## Crystals that contain iridium: densities of states near the Fermi level

Calculations with PBE in GPAW gave the densities of states near the Fermi level of 10 crystals that contain iridium. The table below shows the results. The geometries come from an earlier relaxation with PBEsol. The mean atomic mass is not a calculated result. It follows from the chemical formula.

| crystal | structure | DOS within 0.2 eV of the Fermi level (states/eV per atom) | mean atomic mass (u) |
|---|---|---|---|
| Ir3Mo | Cu3Au type | 0.790 | 168.2 |
| Al2Cd4AgIr | R3m | 0.370 | 100.5 |
| Al4NiAg2Ir | Pmm2 | 0.320 | 71.8 |
| TiIrSi2 | P2_1/m | 0.537 | 74.1 |
| CoIr3 | Pmmm | 1.064 | 158.9 |
| Ni3IrSi3Ge | Pm | 0.278 | 65.6 |
| Al4NiRh2Ir | Pmm2 | 0.416 | 70.6 |
| CuIr | WC type | 1.191 | 127.9 |
| Al4Ir3 | C2/m | 0.436 | 97.8 |
| IrOsGe | P4/nmm | 1.051 | 151.7 |

Of the crystals in the table, CuIr has the highest density of states near the Fermi level, at 1.191 states/eV per atom. Ni3IrSi3Ge has the lowest, at 0.278 states/eV per atom. Crystals with a higher density of states near the Fermi level mostly have a higher mean atomic mass as well. Compare CuIr and Ir3Mo. The density of states near the Fermi level is 1.191 states/eV per atom for CuIr and 0.790 states/eV per atom for Ir3Mo. The mean atomic mass is 127.9 u for CuIr and 168.2 u for Ir3Mo. So CuIr has the higher density of states near the Fermi level but the lower mean atomic mass. An additional exception involves TiIrSi2 and Al2Cd4AgIr. TiIrSi2 has a higher density of states near the Fermi level, with 0.537 states/eV per atom against 0.370 states/eV per atom for Al2Cd4AgIr. Its mean atomic mass of 74.1 u is nevertheless lower than the 100.5 u of Al2Cd4AgIr. The table holds 3 crystals that contain nickel. The mean density of states near the Fermi level is 0.338 states/eV per atom for these and 0.777 states/eV per atom for the rest.